## Volume per atom, density of states near the Fermi level and Fermi velocity of crystals that contain tantalum

For 13 crystals that contain tantalum, we calculated the volume per atom, density of states near the Fermi level and Fermi velocity with PBE, using VASP. The results are collected in the table below.

```
crystal,structure,volume per atom (Å³),DOS within 0.2 eV of the Fermi level (states/eV per atom),mean Fermi velocity (×10⁵ m/s)
TaNb,R-3m,18.74,1.4,4.668
TaGaGeC,R3m,17.34,0.4,6.794
Ta2AuPd,Pmmm,16.95,0.6,5.505
TaNbAl2,I4/mmm,16.82,0.4,5.769
TaW2,Fmmm,16.73,0.5,7.525
Ta3Ni,Cu3Au type,16.60,1.2,3.519
TaGa2,P6/mmm,16.38,0.5,4.442
TaRu,P4/mmm,16.00,1.0,4.872
TaRe2Mo,P2/m,15.88,0.8,5.313
TaRu2W,Pmmm,15.52,1.1,4.127
TaAl2Ru,I4/mmm,15.47,0.9,4.186
TaCu,P4/nmm,15.41,0.9,3.192
TaZnN2,P-6m2,10.89,0.5,3.396
```

As a rule, the volume per atom tends to be larger where the Fermi velocity is higher. Compare TaW2 and TaNb: TaW2 has a higher Fermi velocity, 7.525 ×10⁵ m/s against 4.668 ×10⁵ m/s, and still its volume per atom of 16.73 Å³ is smaller than the 18.74 Å³ of TaNb. The volume per atom ranges from 10.89 Å³ for TaZnN2 to 18.74 Å³ for TaNb.